# A comparison of bulk modulus and elastic constant C11 in crystals that contain nitrogen

This section looks at 16 crystals that contain nitrogen. For each of them, the bulk modulus and elastic constant C11 were calculated with PET-OMat-S, using UPET 0.3.1.

```
crystal      structure  bulk modulus (GPa)  C11 (GPa)
Hf5SiN8           R-3m               207.5        386
Zr2Ru3N5          R-3m               285.9        526
Ta2W4CN5          P3m1               353.6        592
LaInN2          P4/mmm               116.9        194
Hf4Ti3C3N4        I4mm               246.7        453
Ti4CN3           Pm-3m               264.6        528
Zr2Hf2CN3        P-6m2               210.9        384
Sc3In2N5        I4/mmm               180.1        363
Zr2AlN        P6_3/mmc               127.3        235
Al2In3P4N          R3m                74.3        129
WMoN2            P-6m2               354.3        571
In4B4AsP3N4       P3m1               118.5        220
ZrWN2         P6_3/mmc               293.9        486
ZrNbCN          I4_1md               256.2        547
Ti2W2CN          I-4m2               203.4        416
V2GaNiN         P4/mmm               189.1        384
```

The highest elastic constant C11 is found for Ta2W4CN5 and the lowest for Al2In3P4N, with values of 592 GPa and 129 GPa. When the crystals are compared, those with a higher bulk modulus usually also show a higher elastic constant C11, though there may be exceptions.

An exception is ZrWN2: its bulk modulus is higher than that of ZrNbCN (293.9 GPa against 256.2 GPa), yet its elastic constant C11 is lower (486 GPa against 547 GPa). Another case that does not fit is the comparison of Zr2Hf2CN3 with Ti2W2CN. Here Zr2Hf2CN3 reaches a higher bulk modulus of 210.9 GPa, compared with 203.4 GPa for Ti2W2CN, and yet its elastic constant C11 of 384 GPa is lower than the 416 GPa of Ti2W2CN.